The following table contains calculated surface energy and mean nearest-neighbour distance for 17 films that contain gallium. All calculations used SevenNet-l3i5 and were run in SevenNet.

\begin{tabular}{lrrrr}
\hline
crystal & crystal structure & film & surface energy (J/m²) & mean nearest-neighbour distance (Å) \\
\hline
Al2GaBi3(010) & Imm2 & 6.7 Å & 0.31 & 2.7451 \\
AlGaBi2(11-20) & P3m1 & 11.2 Å & 0.30 & 2.7403 \\
GaIn2SbAs2(11-20) & P3m1 & 4.4 Å & 0.36 & 2.5972 \\
GaIn2As3(100) & Imm2 & 6.3 Å & 0.47 & 2.5463 \\
AlGa2Sb2As(11-20) & P3m1 & 4.2 Å & 0.40 & 2.5430 \\
Ga2SbAs(11-20) & P3m1 & 10.6 Å & 0.41 & 2.5054 \\
Al4GaAs5(11-20) & R3m & 8.1 Å & 0.64 & 2.4573 \\
AlGaSbP(11-20) & R3m & 4.2 Å & 0.41 & 2.4003 \\
V4GaS8(001) & F-43m & 14.6 Å & 0.28 & 2.2976 \\
GaInO3(0001) & R-3 & 4.7 Å & 1.10 & 2.0189 \\
Ga2PN(11-20) & R3m & 7.1 Å & 0.35 & 2.0060 \\
GaN(11-20) & wurtzite & 14.3 Å & 1.58 & 1.9330 \\
NbGaO4(010) & P2/c & 16.7 Å & 0.96 & 1.9226 \\
AlGa2N3(11-20) & P3m1 & 8.0 Å & 1.86 & 1.8882 \\
GaCuO2(11-20) & P6\_3/mmc & 4.5 Å & 0.90 & 1.8518 \\
Ga2O3(001) & C2/m & 5.7 Å & 0.67 & 1.8495 \\
Al2GaInN4(100) & I-4 & 4.6 Å & 1.95 & 1.8193 \\
\hline
\end{tabular}

The values of mean nearest-neighbour distance span the interval between 1.8193 Å, for Al2GaInN4(100), and 2.7451 Å, for Al2GaBi3(010). In most cases, a crystal whose mean nearest-neighbour distance is larger has a surface energy that is lower. The trend does not hold for GaIn2As3(100) and V4GaS8(001). The mean nearest-neighbour distance is larger for GaIn2As3(100) (2.5463 Å) than for V4GaS8(001) (2.2976 Å), but the surface energy of GaIn2As3(100), 0.47 J/m², is higher than the 0.28 J/m² of V4GaS8(001). Although the mean nearest-neighbour distance is nearly identical for GaCuO2(11-20) (1.8518 Å) and Al2GaInN4(100) (1.8193 Å), their surface energies differ markedly, at 0.90 J/m² and 1.95 J/m².